## Minimum direct gaps of crystals of space group Pmm2

The values of minimum direct gaps below were calculated, not measured. They cover 10 crystals of space group Pmm2 and were obtained with LAK in VASP 6.6.1. These calculations start from structures already relaxed with r2SCAN. Unlike the other columns, the mean atomic mass follows from the formula and was not calculated.

| crystal | minimum direct gap (eV) | mean atomic mass (u) |
|---|---|---|
| BaSrZr2O6 | 4.26 | 50 |
| WSnO5 | 0.92 | 55 |
| AlIn5Sb2As4 | 0.49 | 95 |
| K2TaNbO6 | 2.70 | 45 |
| MgCdHg2Te4 | 0.71 | 131 |
| Si3Ge5 | 1.18 | 56 |
| ZrTiSn2O6 | 1.89 | 47 |
| Ba2ZrTiO6 | 3.30 | 51 |
| Na2TaNbO6 | 2.90 | 42 |
| W3MoO12 | 0.86 | 52 |

Sorting by the minimum direct gap roughly sorts the crystals by the mean atomic mass in reverse. One exception involves BaSrZr2O6 and K2TaNbO6. Of the two, BaSrZr2O6 has the larger minimum direct gap, 4.26 eV to 2.70 eV. Its mean atomic mass, at 50 u, is higher than the 45 u of K2TaNbO6.